The table lists 8 films that contain carbon with their surface energy, work function and density of states near the Fermi level. Every value comes from my PBEsol calculations in Quantum ESPRESSO.

| crystal | crystal structure | film | surface energy (J/m²) | work function (eV) | DOS within 0.2 eV of the Fermi level (states/eV per atom) |
|---|---|---|---|---|---|
| TaSiC2(11-20) | P3m1 | 4.8 Å | 2.143 | 4.323 | 0.3 |
| Nb5CN4(110) | I4/m | 19.7 Å | 1.812 | 3.304 | 0.4 |
| Zr2CN(11-20) | R-3m | 4.9 Å | 3.362 | 3.377 | 0.4 |
| ZrNbCN(110) | P4/mmm | 6.7 Å | 1.696 | 2.959 | 0.4 |
| Zr3CN2(10-10) | P-3m1 | 5.6 Å | 2.974 | 3.568 | 0.5 |
| Hf2TiMoC4(010) | C2/m | 4.7 Å | 3.588 | 3.859 | 0.5 |
| Nb4C3(11-20) | R-3m | 7.8 Å | 3.497 | 3.712 | 0.6 |
| Nb3CN2(010) | Amm2 | 9.1 Å | 3.408 | 4.170 | 0.7 |

There is a loose tendency for crystals with a higher surface energy to have a higher density of states near the Fermi level too. I'd point out TaSiC2(11-20) and ZrNbCN(110) as a counterexample. TaSiC2(11-20) has a surface energy of 2.143 J/m² and ZrNbCN(110) one of 1.696 J/m², while their densities of states near the Fermi level are 0.3 states/eV per atom and 0.4 states/eV per atom, so the density of states near the Fermi level of TaSiC2(11-20) is lower. Although Zr2CN(11-20) and Nb3CN2(010) are about level in surface energy, at 3.362 J/m² and 3.408 J/m², they are well apart in density of states near the Fermi level, at 0.4 states/eV per atom and 0.7 states/eV per atom. The surface energy ranges from 1.696 J/m² for ZrNbCN(110) up to 3.588 J/m² for Hf2TiMoC4(010).